Table of mean nearest-neighbour distance, maximum zone-centre phonon frequency without LO shift and minimum optical phonon frequency across crystals of three elements

This memo covers 12 crystals of three elements. Their mean nearest-neighbour distance, maximum zone-centre phonon frequency without LO shift and minimum optical phonon frequency come from PET-MAD-S 1.6 calculations run in UPET 0.3.1 and are given in the table that follows.

```
crystal	mean nearest-neighbour distance (Å)	max. phonon at Γ, no LO shift (cm⁻¹)	min. optical phonon at Γ (cm⁻¹)
CaBeS4 (P2_1/c)	2.259	460	-252
GaIn2P3 (Cmcm)	2.463	345	-250
CaPb2Cl6 (I4/mmm)	2.768	274	-39
Ag4AsF (R-3m)	2.473	310	-30
Pb5Te4Se (C2/m)	3.196	109	28
LiPTe2 (R3m)	2.603	342	39
Si3Ge4Sn (P-4m2)	2.442	397	61
Pt2WMo (Pm)	2.747	228	83
BaICl (half-Heusler)	3.416	109	88
LaB5C (P4mm)	1.834	1183	154
TiNbSi2 (P-6m2)	2.661	416	161
Sc3TiN4 (Pm-3m)	2.210	546	178
```

The mean nearest-neighbour distance spans a range from 1.834 Å for LaB5C up to 3.416 Å for BaICl. The table shows an inverse tendency between maximum zone-centre phonon frequency without LO shift and mean nearest-neighbour distance. A higher maximum zone-centre phonon frequency without LO shift mostly comes with a smaller mean nearest-neighbour distance. When TiNbSi2 and GaIn2P3 are compared, the tendency is reversed: TiNbSi2 has the higher maximum zone-centre phonon frequency without LO shift, 416 cm⁻¹ against 345 cm⁻¹, yet its mean nearest-neighbour distance is larger, 2.661 Å against 2.463 Å.

A reminder for anyone new to these tables: phonon frequencies printed as negative numbers are imaginary frequencies. Their presence tells us that the structure is not stable in this form.